## Table of Grüneisen parameter and shear modulus for crystals of space group P4/mmm that contain ruthenium

Using Quantum ESPRESSO with PBEsol, Grüneisen parameter and shear modulus were computed for 10 crystals of space group P4/mmm that contain ruthenium, and these values make up the table below.

```
crystal  Grüneisen parameter at 300 K  shear modulus (GPa)
IrRu                             2.41               248.63
TiRu2Si                          1.95               138.19
RuOsSi2                          2.24               129.62
PdRu                             2.76               127.97
NbAlRu2                          1.80               118.90
Al2NiRu                          1.77               109.34
CoRuSi2                          2.49                89.26
Ti2BeRu                          1.47                87.83
ScZrRu2                          1.68                81.40
Sc2CuRu                          1.62                56.94
```

The Grüneisen parameter ranges from 1.47 for Ti2BeRu up to 2.76 for PdRu. As a rule, though not without exceptions, a larger Grüneisen parameter goes together with a higher shear modulus in this table. CoRuSi2 runs against this trend. Its Grüneisen parameter is larger than that of TiRu2Si (2.49 against 1.95), yet its shear modulus is lower (89.26 GPa against 138.19 GPa). PdRu and IrRu do not follow the tendency either. Here PdRu has the larger Grüneisen parameter, at 2.76 against 2.41 for IrRu, while its shear modulus is lower, with 127.97 GPa against 248.63 GPa.